## A look at minimum direct gaps in crystals that contain oxygen

Calculations with r2SCAN+rVV10 in VASP 6.6.1 give the minimum direct gaps of 12 crystals that contain oxygen, collected in the table below. Structural relaxation was done beforehand, with rev-vdW-DF2. The mean atomic mass is not a result of the calculations. It follows directly from the chemical formula.

\begin{tabular}{lrrr}
\hline
crystal & structure & minimum direct gap (eV) & mean atomic mass (u) \\
\hline
MgSiO3 & R3m & 0.851 & 20.08 \\
Zn3GeO4 & R3m & 1.174 & 41.60 \\
VSn2SbO6 & Amm2 & 1.352 & 50.61 \\
HfZnGe2O5 & P3m1 & 0.349 & 52.12 \\
ZnSnO2 & P4/nmm & 1.192 & 54.02 \\
GeSnO2 & P4/nmm & 1.028 & 55.83 \\
Sb2O3 & Pmmn & 1.472 & 58.30 \\
CdSnO2 & P4mm & 1.291 & 65.78 \\
SnO & Pmn2\_1 & 2.292 & 67.35 \\
GePbO2 & Pc & 2.619 & 77.96 \\
Sn2PbO3 & P2\_1/m & 2.039 & 82.10 \\
SnPb3O4 & Pm & 1.932 & 100.54 \\
\hline
\end{tabular}

Looking at minimum direct gap alone, GePbO2 leads with 2.619 eV, and HfZnGe2O5 trails with 0.349 eV. Where the mean atomic mass is higher, the minimum direct gap is mostly larger too. The tendency has exceptions, among them GeSnO2 and VSn2SbO6. Although the mean atomic mass of GeSnO2 is higher, at 55.83 u against 50.61 u, its minimum direct gap is smaller: 1.028 eV against 1.352 eV. Likewise, the mean atomic mass of HfZnGe2O5 is higher than that of Zn3GeO4, 52.12 u compared with 41.60 u, and still its minimum direct gap is smaller: 0.349 eV for HfZnGe2O5, 1.174 eV for Zn3GeO4. On average, the minimum direct gap comes to 2.197 eV for the 3 crystals that contain lead, and to 1.222 eV for the rest.